# Crystals that contain tungsten: density of states near the Fermi level and mean nearest-neighbour distance

Using SIESTA 5.4.2 with PBEsol, we computed the density of states near the Fermi level and mean nearest-neighbour distance of 10 crystals that contain tungsten. The results are listed in the table. The mean atomic mass was not calculated in the runs. It was worked out from the chemical formula.

| crystal | structure | DOS within 0.2 eV of the Fermi level (states/eV per atom) | mean nearest-neighbour distance (Å) | mean atomic mass (u) |
|---|---|---|---|---|
| W3Mo2 | C2/m | 0.534 | 2.725 | 149 |
| TiW3 | R-3m | 0.852 | 2.720 | 150 |
| FeWSn2 | P2_1 | 0.763 | 2.652 | 119 |
| Al3W2 | I4/mmm | 0.486 | 2.651 | 90 |
| PtRu2W | Amm2 | 0.794 | 2.637 | 145 |
| ZrV2W3 | Cmmm | 0.958 | 2.619 | 124 |
| RuWSi2 | Heusler | 0.841 | 2.578 | 85 |
| Zr4WC5 | R-3m | 0.238 | 2.284 | 61 |
| ZrW2MoN4 | P3m1 | 0.360 | 2.172 | 76 |
| WMoO5 | I4mm | 0.384 | 1.868 | 51 |

I found that a higher mean atomic mass usually went together with a higher density of states near the Fermi level. This did not hold for W3Mo2 and RuWSi2. The mean atomic mass of W3Mo2 was higher, 149 u against 85 u, yet its density of states near the Fermi level was lower, 0.534 states/eV per atom against 0.841 states/eV per atom. Although the mean atomic mass of W3Mo2 (149 u) was very close to that of TiW3 (150 u), the density of states near the Fermi level was clearly different: 0.534 states/eV per atom for W3Mo2 and 0.852 states/eV per atom for TiW3.